The table collects calculated bulk modulus, shear modulus and Debye temperature for 13 crystals of space group Pm that contain nitrogen. The method was PET-MAD-S 1.6, and the program UPET 0.3.1.

| crystal | bulk modulus (GPa) | shear modulus (GPa) | elastic Debye temperature (K) |
|---|---|---|---|
| Al4Ga2In2As5N3 | 89.68 | 47.23 | 385.3 |
| Nb3Ga3N8 | 119.35 | 50.71 | 436.0 |
| Si3CN4 | 139.92 | 105.08 | 887.9 |
| ScAl2InN4 | 169.02 | 76.43 | 596.0 |
| Hf2Ti3Mo3N8 | 270.46 | 117.92 | 552.3 |
| ScAl2GaN4 | 181.99 | 88.73 | 687.6 |
| NbMo3C2N2 | 292.95 | 180.25 | 693.8 |
| Ta2WMoCN | 272.03 | 93.77 | 365.0 |
| Ge5SnN8 | 155.76 | 67.14 | 502.9 |
| Al3InAs2N2 | 94.73 | 48.60 | 422.3 |
| Hf2Ge3SnN8 | 105.26 | 37.67 | 327.7 |
| NbV2CN2 | 262.45 | 151.11 | 745.0 |
| HfSi2Ge2SnN8 | 178.21 | 37.73 | 373.2 |

There is a tendency for bulk modulus and shear modulus to go together: a higher bulk modulus generally comes with a higher shear modulus. Compare HfSi2Ge2SnN8 with Nb3Ga3N8. The bulk modulus of HfSi2Ge2SnN8 is 178.21 GPa, that of Nb3Ga3N8 119.35 GPa, and yet the shear modulus of HfSi2Ge2SnN8 (37.73 GPa) is lower than that of Nb3Ga3N8 (50.71 GPa). The mean bulk modulus is 278.48 GPa for the 3 crystals that contain molybdenum and 149.64 GPa for the rest of the table. The calculations leave open whether each of these crystals can be made, and some of them have so far existed only on paper.